# Table of band gaps for crystals that contain gallium

Below are calculated band gaps for 12 crystals that contain gallium. Method: PBE+D3(BJ), program: CP2K 2026.2. These runs start from structures that r2SCAN had already relaxed. The mean atomic mass is simply taken from each formula and isn't part of the calculated results.

| crystal | mean atomic mass (u) | band gap (eV) |
|---|---|---|
| Ga4As3N (P-43m) | 64.7 | 0.00 |
| Mg10GaTl (C2) | 43.1 | 0.00 |
| Ga2SbAs (P3m1) | 84.0 | 0.00 |
| Ga4AsN3 (P-43m) | 49.5 | 0.00 |
| GaIn2SbAs2 (Cm) | 95.2 | 0.00 |
| Ga3PN2 (Imm2) | 44.7 | 0.15 |
| AlGaInSb3 (Cm) | 96.1 | 0.28 |
| AlGaInSb3 (Cc) | 96.1 | 0.35 |
| AlGa4As5 (R3m) | 68.0 | 0.64 |
| AlGa4As5 (Imm2) | 68.0 | 0.73 |
| AgGaS2 (I-42d) | 60.4 | 1.08 |
| Al4GaP5 (Imm2) | 33.3 | 1.63 |

5 of the crystals contain aluminium. Their band gap averages 0.73 eV, while the others come to 0.18 eV. Within this table, knowing the band gap doesn't help much in guessing the mean atomic mass.

Calculations like these don't tell us whether all of these crystals can actually be made. Some of them exist only on paper.